### Computed effective hole mass, band gap and effective electron mass for crystals of space group Amm2

This table lists 8 crystals of space group Amm2. For each one it gives the effective hole mass, band gap and effective electron mass. All values were calculated with PBEsol in VASP 6.6.1.

```
crystal        hole mass (mₑ)  band gap (eV)  electron mass (mₑ)
KHf2AsO6                  1.8           3.31               1.147
Na3Ta2NbB2O12             1.9           2.41               0.640
BaSrZn2S2O2               0.6           2.22               0.412
Mg2ZnCdSeS3               0.5           1.52               0.189
ScBi3S2O4                 0.6           1.52               0.728
NaCuCl2                   1.8           0.68               0.288
Cd4Te2SeS                 0.1           0.39               0.051
KSnI2Br                   0.1           0.39               0.107
```

Mean band gap: 2.37 eV for the 4 crystals that contain oxygen, 0.74 eV for the others. Put the band gap next to the effective electron mass. Mostly, when one goes up, so does the other. Here's an exception. The band gap of BaSrZn2S2O2, 2.22 eV, is larger than the 1.52 eV of ScBi3S2O4. Even so, the effective electron mass of BaSrZn2S2O2 is smaller: 0.412 mₑ, where ScBi3S2O4 has 0.728 mₑ. Calculations like these do not show if all these crystals can be made. Some of them exist only on paper.